The table lists transverse speed of sound and minimum optical phonon frequency for 8 crystals that contain zinc. All values were calculated with PBEsol in VASP.

| crystal | structure | transverse speed of sound (km/s) | min. optical phonon at Γ (cm⁻¹) |
|---|---|---|---|
| ScZn2 | I4/mmm | 2.8 | 148.2 |
| Mg3ZnS4 | P-43m | 2.9 | 105.0 |
| LuYZnOs | F-43m | 2.0 | 96.4 |
| K2ZnCdP2 | P-6m2 | 2.7 | 54.0 |
| Zn3CdO4 | Amm2 | 2.2 | 33.5 |
| Zn2CdHgS4 | Cm | 2.1 | 29.5 |
| Zn2Cd3Hg3Se8 | Cmm2 | 1.6 | 21.3 |
| MgZnHg3Te5 | Imm2 | 1.5 | 19.1 |

Of all entries, Mg3ZnS4 shows the highest transverse speed of sound (2.9 km/s) and MgZnHg3Te5 the lowest (1.5 km/s). As a rule, where the transverse speed of sound is higher, the minimum optical phonon frequency is higher too.

The tendency does not always hold. For Zn3CdO4, the transverse speed of sound is higher than for LuYZnOs (2.2 km/s against 2.0 km/s), and still its minimum optical phonon frequency is lower (33.5 cm⁻¹ against 96.4 cm⁻¹). Split the table into the 3 crystals that contain mercury and the rest. The mean transverse speed of sound is 1.7 km/s in the first group and 2.5 km/s in the second.